This table holds calculated elastic constant C44 and band gap for 6 crystals that contain yttrium. The calculations used PBEsol as implemented in VASP.

\begin{tabular}{lrrr}
\hline
crystal & structure & C44 (GPa) & band gap (eV) \\
\hline
Y3GaN4 & P-4m2 & 45.3 & 1.1 \\
Y3Zn2Cu & P4/mmm & 39.6 & 0.0 \\
YRh3C & Pm-3m & 83.9 & 0.0 \\
YCdAg2 & Heusler & 35.8 & 0.0 \\
Y2AlN3 & P-3m1 & 109.5 & 0.4 \\
NaYSe2 & R-3m & 23.6 & 1.7 \\
\hline
\end{tabular}

No trend links the band gap to the elastic constant C44 among the listed crystals.